## Calculated layer spacing, mean nearest-neighbour distance, energy above the bulk and minimum direct gap for sheets that contain gallium

This page collects calculated layer spacing, mean nearest-neighbour distance, energy above the bulk and minimum direct gap for 8 sheets that contain gallium. The calculations used rVV10 in the unnamed code.

```
crystal        form  layer spacing (Å)  mean nearest-neighbour distance (Å)  energy above the bulk (J/m²)  minimum direct gap (eV)
GaIn5Se6   2 layers               8.34                                2.648                         0.331                      0.8
GaInSe2    4 layers               8.17                                2.610                         0.342                      0.4
Al2GaTe3   2 layers               7.56                                2.608                         0.324                      1.5
Ga2TeSe    3 layers               8.17                                2.550                         0.354                      0.4
GaSe       2 layers               8.03                                2.495                         0.322                      1.1
GaInS2     3 layers               7.97                                2.474                         0.324                      0.9
Ga4Se3S    4 layers               7.91                                2.456                         0.311                      0.8
GaAsP2Se6  2 layers               6.67                                2.384                         0.336                      1.0
```

Of all entries, GaIn5Se6 has the largest mean nearest-neighbour distance, 2.648 Å. GaAsP2Se6 has the smallest one, 2.384 Å. Where the layer spacing is larger, the mean nearest-neighbour distance is usually larger too. Compare GaSe (layer spacing 8.03 Å, mean nearest-neighbour distance 2.495 Å) with Al2GaTe3 (layer spacing 7.56 Å, mean nearest-neighbour distance 2.608 Å). Here the crystal with the larger layer spacing has the smaller mean nearest-neighbour distance.